The values below are calculated, not measured. They give the band gaps of 11 crystals of space group Pmn2_1, from HSE06 runs in VASP 6.6.1. The structures used here come from an earlier relaxation with PBEsol. The mean atomic mass is not a calculated result. It follows from the formula.

| crystal | mean atomic mass (u) | band gap (eV) |
|---|---|---|
| RuTeSe | 103 | 1.233 |
| CdPbS2 | 96 | 1.786 |
| Cd2SeS | 84 | 1.809 |
| Al2SbAs | 63 | 1.525 |
| FeSeS | 56 | 1.728 |
| TaNbO5 | 51 | 3.459 |
| Al2AsP | 40 | 2.329 |
| YTi2AgO6 | 39 | 2.836 |
| InHO2 | 37 | 3.724 |
| GaHO2 | 26 | 5.270 |
| AlHO2 | 15 | 8.023 |

As a rule, the mean atomic mass is lower where the band gap is larger. The rule does not always hold. Among the departures from this tendency is CdPbS2. Its band gap of 1.786 eV exceeds the 1.525 eV of Al2SbAs, whereas its mean atomic mass (96 u) is higher than the 63 u found for Al2SbAs. Cd2SeS and FeSeS also break the trend. The band gap of Cd2SeS is larger, at 1.809 eV against 1.728 eV. But the mean atomic mass of Cd2SeS is higher, at 84 u against 56 u. The series AlHO2 8.023 eV, GaHO2 5.270 eV, InHO2 3.724 eV replaces one element by heavier members of its group. The band gap falls each time.